**A table of crystals that contain oxygen: formation energy, minimum optical phonon frequency, maximum zone-centre phonon frequency without LO shift and density**

Using SevenNet-0 in SevenNet, we calculated the formation energy, minimum optical phonon frequency, maximum zone-centre phonon frequency without LO shift and density of 11 crystals that contain oxygen, and the results are collected in the table below.

<table>
<tr><th>crystal</th><th>structure</th><th>formation energy (eV/atom)</th><th>min. optical phonon at Γ (cm⁻¹)</th><th>max. phonon at Γ, no LO shift (cm⁻¹)</th><th>density (g/cm³)</th></tr>
<tr><td>Ba2Zr3PbO9</td><td>P4/mmm</td><td>-2.9810</td><td>-102.71</td><td>735.70</td><td>6.54</td></tr>
<tr><td>CsLaTi2O6</td><td>P4/mmm</td><td>-2.9629</td><td>-257.01</td><td>668.71</td><td>6.00</td></tr>
<tr><td>Sc2TiAlO6</td><td>Fm-3m</td><td>-2.8580</td><td>-322.68</td><td>877.70</td><td>4.11</td></tr>
<tr><td>NaLaTiNbO6</td><td>F-43m</td><td>-2.8480</td><td>-179.99</td><td>754.91</td><td>5.26</td></tr>
<tr><td>Zr2CuSbO6</td><td>P4/mmm</td><td>-1.9289</td><td>-271.40</td><td>735.34</td><td>5.53</td></tr>
<tr><td>SiGeSnO6</td><td>P2</td><td>-1.9156</td><td>-102.84</td><td>1063.19</td><td>3.31</td></tr>
<tr><td>GeSiO3</td><td>Amm2</td><td>-1.8844</td><td>-94.82</td><td>905.66</td><td>3.98</td></tr>
<tr><td>SiCO4</td><td>P6_3</td><td>-1.8238</td><td>-102.00</td><td>1271.59</td><td>2.41</td></tr>
<tr><td>Ca2InAgO4</td><td>P4/mmm</td><td>-1.6933</td><td>-162.45</td><td>787.10</td><td>4.33</td></tr>
<tr><td>Nb4S5O5</td><td>P-1</td><td>-1.4884</td><td>-84.52</td><td>784.55</td><td>3.17</td></tr>
<tr><td>Ag2Au2SeO</td><td>Amm2</td><td>0.0175</td><td>28.11</td><td>486.93</td><td>9.05</td></tr>
</table>

A higher minimum optical phonon frequency tends to go with a higher formation energy in this table. One pair that breaks the pattern is Ba2Zr3PbO9 and Zr2CuSbO6. Although Ba2Zr3PbO9 has a higher minimum optical phonon frequency (-102.71 cm⁻¹, compared with -271.40 cm⁻¹ for Zr2CuSbO6), its formation energy is lower (-2.9810 eV/atom, compared with -1.9289 eV/atom). A mean minimum optical phonon frequency of -253.23 cm⁻¹ for the 3 crystals that contain titanium compares with -111.58 cm⁻¹ for all the others.

Some of the phonon frequencies in the table are listed as negative. These are imaginary frequencies, and they show that the structure is not stable as it stands. Whether all of these crystals can be made is a question that calculations of this sort leave open. Some have never existed outside a computer.